## Results for crystals that contain iodine (density and formation energy)

For this table I ran VASP 6.6.1 with rev-vdW-DF2 on 19 crystals that contain iodine and took their density and formation energy from the output. The column with the mean atomic mass is taken from the formula, not from the calculations.

| crystal | structure | density (g/cm³) | formation energy (eV/atom) | mean atomic mass (u) |
|---|---|---|---|---|
| CoPI | Pca2_1 | 5.62 | −0.18 | 72.27 |
| CrGaS2I2 | Pmm2 | 4.64 | −0.70 | 73.27 |
| Cr2SeI2O | Pmm2 | 5.28 | −0.71 | 75.46 |
| VAsI | P-6m2 | 5.28 | −0.21 | 84.25 |
| Ge2SbS2I3 | Cmcm | 5.28 | −0.48 | 88.98 |
| CaSn2PbI4F4 | P4mm | 5.80 | −1.98 | 89.02 |
| TiWP2I2 | P-6m2 | 6.22 | 0.07 | 91.24 |
| Li2AlGaI8 | I-42m | 4.48 | −0.88 | 93.82 |
| Ga2SbI | P-6m2 | 4.73 | −0.11 | 97.03 |
| CrSbI | P-6m2 | 5.80 | 0.05 | 100.22 |
| Sb4IN | P3m1 | 6.62 | 0.23 | 104.66 |
| CdSnI2Br2 | C2/m | 5.04 | −0.93 | 107.45 |
| BiSbS2I2 | Pmn2_1 | 5.95 | −0.60 | 108.11 |
| HgAsI2N | Amm2 | 5.64 | 0.18 | 108.66 |
| MnBi2P2I2 | R-3m | 6.76 | −0.19 | 112.66 |
| WAsI | P-6m2 | 9.96 | 0.32 | 128.55 |
| AuI3 | P2_1/c | 6.34 | −0.34 | 144.42 |
| TlAuI4 | P2_1/c | 6.32 | −0.51 | 151.49 |
| HgI | I4/mmm | 7.67 | −0.45 | 163.75 |

The spread in density is set by WAsI, at 9.96 g/cm³, and Li2AlGaI8, at 4.48 g/cm³. As far as I can see, mean atomic mass and density tend to rise together here.

An exception I noticed is Li2AlGaI8: its mean atomic mass of 93.82 u is above the 72.27 u of CoPI, but its density, 4.48 g/cm³, is lower than the 5.62 g/cm³ I get for CoPI. Li2AlGaI8 is less dense than CoPI even though its atoms are heavier, because they take up more room: 34.8 Å³ per atom against 21.3 Å³. For the 3 crystals that contain gallium I get a mean density of 4.62 g/cm³, against 6.22 g/cm³ for all the others.